## Crystals that contain nitrogen: mean nearest-neighbour distance and formation energy

We calculated the mean nearest-neighbour distance and formation energy of 16 crystals that contain nitrogen with LDA in SIESTA, and the results are listed below. The mean atomic mass is included for reference and follows from the formula alone.

```
crystal        structure  mean atomic mass (u)  mean nearest-neighbour distance (Å)  formation energy (eV/atom)
Sc3Al2N5            Immm                  25.9                                2.089                       -2.20
Ti4CN               P2/c                  36.2                                2.048                       -1.24
ScAlN2          I4_1/amd                  25.0                                2.028                       -2.09
Zr3MoN4            P-6m2                  53.2                                2.211                       -1.93
Hf3InN4            Pm-3m                  88.3                                2.264                       -1.71
Ti4VC2N3             R3m                  30.8                                2.083                       -1.76
ZrTi2N3             C2/c                  38.2                                2.111                       -2.37
Ti2InN          P6_3/mmc                  56.1                                2.283                       -1.48
In4As2PN              Cm                  81.8                                2.377                       -0.11
HfTi2W3N6           P3m1                  75.8                                2.150                       -1.50
InN          zinc blende                  64.4                                2.153                       -0.32
Hf2Ti2NbN5            Cm                  61.6                                2.126                       -2.29
Sc2Ga2InN5           R3m                  41.4                                2.174                       -1.27
LiHgN       half-Heusler                  73.8                                2.314                       -0.13
TaNb3N4             R-3m                  64.5                                2.171                       -1.62
TiSnN2              R-3m                  48.6                                2.201                       -0.99
```

The mean nearest-neighbour distance ranges from 2.028 Å for ScAlN2 up to 2.377 Å for In4As2PN. If you sort the crystals by mean nearest-neighbour distance, the mean atomic mass generally climbs along with it, if not at every single step. Not all crystals follow this pattern. The mean nearest-neighbour distance is larger for Zr3MoN4 (2.211 Å) than for HfTi2W3N6 (2.150 Å), whereas the mean atomic mass of Zr3MoN4 (53.2 u) is lower than that of HfTi2W3N6 (75.8 u). Sc2Ga2InN5 is a further exception. Its mean nearest-neighbour distance is larger than that of Hf2Ti2NbN5 (2.174 Å against 2.126 Å), yet its mean atomic mass is lower than that of Hf2Ti2NbN5 (41.4 u against 61.6 u).